### Formation energy and maximum zone-centre phonon frequency without LO shift across crystals of four elements

We calculate the formation energy and maximum zone-centre phonon frequency without LO shift of 8 crystals of four elements with PET-MAD-S 1.6 in UPET and collect the values in the table below. The formula alone fixes the mean atomic mass, so it is not a calculated result.

| crystal | structure | formation energy (eV/atom) | mean atomic mass (u) | max. phonon at Γ, no LO shift (cm⁻¹) |
|---|---|---|---|---|
| AlTl4AgH8 | Cmmm | 0.359 | 69 | 1662.8 |
| TiZn2AuPd4 | R-3m | −0.500 | 100 | 221.0 |
| MgPb4Te3Se2 | I-4m2 | −0.507 | 139 | 254.3 |
| ZnSnSeS | R3m | −0.536 | 74 | 297.8 |
| Zr2SbAs3S12 | Pm | −0.587 | 51 | 460.6 |
| Rb2CaHfSe4 | C2/m | −1.748 | 88 | 223.6 |
| LiLaPbP2 | Pmmm | −0.832 | 83 | 332.4 |
| ScPb2SbS6 | Fm-3m | −0.579 | 77 | 422.9 |

TiZn2AuPd4 shows the lowest maximum zone-centre phonon frequency without LO shift, 221.0 cm⁻¹, and AlTl4AgH8 the highest, 1662.8 cm⁻¹. The table shows a tendency for the mean atomic mass to decrease as the maximum zone-centre phonon frequency without LO shift increases. AlTl4AgH8 and Zr2SbAs3S12 go against this tendency: AlTl4AgH8 has the higher maximum zone-centre phonon frequency without LO shift (1662.8 cm⁻¹ against 460.6 cm⁻¹), yet its mean atomic mass is higher (69 u against 51 u).